In this section I turn to 8 crystals of space group I-42m that contain antimony. Their Poisson's ratio, formation energy and shear modulus, as listed below, come from calculations with PBEsol that I carried out in GPAW.

```
crystal	Poisson's ratio	formation energy (eV/atom)	shear modulus (GPa)
AlGaIn2Sb4	0.274	-0.0955	24.6
Al4Sb3As	0.273	-0.1898	31.1
Al4SbAs3	0.271	-0.3392	36.2
In4SbP3	0.293	-0.1634	29.0
Al4SbAs2P	0.273	-0.3729	37.6
Al4Sb2AsP	0.274	-0.2682	34.5
In4SbAs2P	0.296	-0.1678	26.3
B4Sb2AsP	0.167	0.1431	108.3
```

On the whole, crystals with a higher Poisson's ratio have a lower shear modulus, although there are exceptions. I note an exception in In4SbP3 and AlGaIn2Sb4. Although In4SbP3 has a higher Poisson's ratio (0.293) than AlGaIn2Sb4 (0.274), its shear modulus of 29.0 GPa is higher than the 24.6 GPa found for AlGaIn2Sb4. No crystal in the table exceeds B4Sb2AsP in shear modulus (108.3 GPa), and none falls below AlGaIn2Sb4 (24.6 GPa).